**Manganese-doped crystals that contain oxygen: maximum atomic spin moment, distance to the site's neighbours and gap between filled and empty levels**

The table covers 10 manganese-doped crystals that contain oxygen. Their maximum atomic spin moment, distance to the site's neighbours and gap between filled and empty levels were not measured but calculated, using PBEsol as implemented in the unnamed plane-wave code.

```
crystal    crystal structure                      defect  max. spin moment of an atom (μB)  mean distance to neighbours (Å)  gap between filled and empty levels (eV)
WO3                   P6/mmm  Mn-doped, cell of 24 atoms                               1.0                             1.83                                      0.00
ScVO4                 I4_1/a  Mn-doped, cell of 24 atoms                               1.5                             1.70                                      0.99
Ta2O5                   C2/c  Mn-doped, cell of 28 atoms                               1.5                             1.89                                      0.19
GeO2                  P3_121  Mn-doped, cell of 27 atoms                               2.3                             1.76                                      0.72
ThTi2O6                 C2/c  Mn-doped, cell of 36 atoms                               2.3                             1.89                                      2.05
SrTiO3                I4/mcm  Mn-doped, cell of 40 atoms                               2.4                             1.90                                      1.48
AlFeO3                   R32  Mn-doped, cell of 40 atoms                               3.4                             1.93                                      0.00
ScFeBi2O6                 R3  Mn-doped, cell of 40 atoms                               3.7                             2.03                                      0.04
MgZn3O4                   Cm  Mn-doped, cell of 48 atoms                               3.8                             2.02                                      0.00
MgGeO3                   R-3  Mn-doped, cell of 40 atoms                               4.1                             2.16                                      1.28
```

A larger distance to the site's neighbours tended to go with a larger maximum atomic spin moment in this table. An example that did not follow was Mn-doped Ta2O5 against Mn-doped GeO2. The distance to the site's neighbours was 1.89 Å for Mn-doped Ta2O5 and 1.76 Å for Mn-doped GeO2, yet the maximum atomic spin moment of Mn-doped Ta2O5 (1.5 μB) was smaller than that of Mn-doped GeO2 (2.3 μB). At the two ends of the range of distance to the site's neighbours stood Mn-doped MgGeO3 with 2.16 Å and Mn-doped ScVO4 with 1.70 Å.